**Crystals that contain nickel: calculated Young's modulus and mean nearest-neighbour distance**

The table lists the Young's modulus and mean nearest-neighbour distance of 12 crystals that contain nickel, as calculated with MEAM in LAMMPS 22 Jul 2025.

```
crystal,Young's modulus (GPa),mean nearest-neighbour distance (Å)
Mn5Fe4Co6Ni (Fmmm),169,2.518
Ni5Pt (P2/m),216,2.507
Mn2FeCoNi12 (I4/mmm),208,2.503
Ni5Pd (C2/m),210,2.501
CrFeNi2 (P4mm),159,2.499
MnNi4 (I4/mmm),203,2.493
CoNi7 (Fm-3m),243,2.493
Ni6Pt (C2/m),210,2.490
FeNi4 (C2/m),209,2.486
MnFe2Co8Ni (Cmm2),209,2.480
Mn2Fe2Ni (Fmm2),116,2.471
Fe4Ni (C2/m),193,2.463
```

The mean nearest-neighbour distance ranges from 2.463 Å for Fe4Ni to 2.518 Å for Mn5Fe4Co6Ni. In this set, the Young's modulus and the mean nearest-neighbour distance appear to be unrelated.